This table gives calculated values of the band gap and electron affinity for 15 films that contain phosphorus. All values come from PBEsol calculations run in Quantum ESPRESSO.

```
crystal             crystal structure                    film  band gap (eV)  electron affinity (eV)
AlGa2AsP2(11-20)                 P3m1                   5.9 Å           0.29                     5.1
ScP(110)                    rock salt                   3.7 Å           0.66                     4.0
Ga2PN(11-20)                      R3m                   5.3 Å           0.69                     4.5
AlP(110)                            –  10 Å, P at the surface           0.91                     4.8
AlGaAsP(010)                   Pmc2_1                  13.6 Å           0.96                     4.2
Al2GaAsP2(010)                   Imm2                   7.8 Å           1.07                     4.4
Ga2InAsP2(010)                     Cm                   8.0 Å           1.13                     4.1
AlGa2P3(100)                     Imm2                   7.7 Å           1.18                     4.3
Cd2PI(11-20)                     P3m1                   8.7 Å           1.34                     4.0
Ta3P3S2O13(100)                     –  10 Å, S at the surface           1.45                     4.8
Ga2SbP(11-20)                    P3m1                   4.1 Å           1.50                     3.9
K2Be2AsP(11-20)                 P-6m2                   7.6 Å           1.52                     2.2
GaIn3P4(010)                       Cm                   8.1 Å           1.60                     3.8
AlGa2InP4(010)                     Cm                   7.8 Å           1.67                     3.9
Al3Ga2As3P2(11-20)                R3m                   4.0 Å           1.80                     3.8
```

Crystals with a larger band gap tend to have a smaller electron affinity. Ta3P3S2O13(100) and ScP(110) go against this tendency. The band gap is 1.45 eV for Ta3P3S2O13(100) and 0.66 eV for ScP(110), so it is larger for Ta3P3S2O13(100), but the electron affinity of Ta3P3S2O13(100) is larger: 4.8 eV compared with 4.0 eV.

With 1.80 eV, the band gap of Al3Ga2As3P2(11-20) is the largest in this table. The band gap of AlGa2AsP2(11-20), 0.29 eV, is the smallest. A close band gap does not mean a close electron affinity. For Ga2SbP(11-20), the band gap is 1.50 eV and the electron affinity 3.9 eV, for K2Be2AsP(11-20) the band gap is 1.52 eV and the electron affinity 2.2 eV.